This table brings together 11 crystals that contain gallium and reports their mean nearest-neighbour distance and maximum zone-centre phonon frequency without LO shift, which we compute with PET-MAD-S 1.6 in UPET 0.3.1.

| crystal | structure | mean nearest-neighbour distance (Å) | max. phonon at Γ, no LO shift (cm⁻¹) |
|---|---|---|---|
| Ga2B3As2N3 | Cm | 1.73 | 1005.48 |
| Ga3AlN4 | Cmmm | 2.07 | 684.46 |
| Hf3Ga2PC4 | R3m | 2.26 | 770.60 |
| CaLiGa2 | F-43m | 2.91 | 292.37 |
| LiGa3 | Cu3Au type | 2.85 | 315.42 |
| GaB4Sb2N3 | R3m | 1.72 | 1140.26 |
| AlGa2PN2 | P3m1 | 2.00 | 743.71 |
| Ga2AsP | C2 | 2.39 | 347.97 |
| Ga4SbAsP4 | R3m | 2.40 | 362.32 |
| GaBP2 | Ima2 | 2.08 | 708.59 |
| Ga2S3 | R-3c | 2.38 | 377.62 |

The maximum zone-centre phonon frequency without LO shift ranges from 292.37 cm⁻¹ for CaLiGa2 to 1140.26 cm⁻¹ for GaB4Sb2N3. The mean nearest-neighbour distance and the maximum zone-centre phonon frequency without LO shift mostly move in opposite directions in this table. Compare Hf3Ga2PC4 with Ga3AlN4: the mean nearest-neighbour distance of Hf3Ga2PC4, 2.26 Å, exceeds that of Ga3AlN4, 2.07 Å, yet the maximum zone-centre phonon frequency without LO shift of Hf3Ga2PC4, 770.60 cm⁻¹, is higher than the 684.46 cm⁻¹ of Ga3AlN4.